## Density and mean nearest-neighbour distance computed for crystals of four elements

The unnamed code was used to calculate density and mean nearest-neighbour distance at the PBEsol+SOC level for 6 crystals of four elements, and the table reports the values obtained. The mean atomic mass is not a calculated result. It follows directly from the chemical formula.

```
crystal              density (g/cm³)  mean atomic mass (u)  mean nearest-neighbour distance (Å)
Sc2Al2As3N (I4/mmm)             4.63                  47.8                                2.317
Sc2Ga2As3N (I4/mmm)             5.57                  58.5                                2.341
BaSrTi2O6 (R3m)                 5.65                  41.7                                2.057
Cu2HgGeS4 (I-42m)               5.65                  66.1                                2.300
Sc2In2As3N (I4/mmm)             5.98                  69.8                                2.463
KLaSn2O6 (P4/mmm)               6.36                  51.1                                2.183
```

Crystals with a higher mean atomic mass mostly have a larger mean nearest-neighbour distance as well. The tendency does not hold for Cu2HgGeS4 compared with Sc2Al2As3N. Although the mean atomic mass of Cu2HgGeS4 is higher (66.1 u against 47.8 u), its mean nearest-neighbour distance, 2.300 Å, is smaller than the 2.317 Å of Sc2Al2As3N.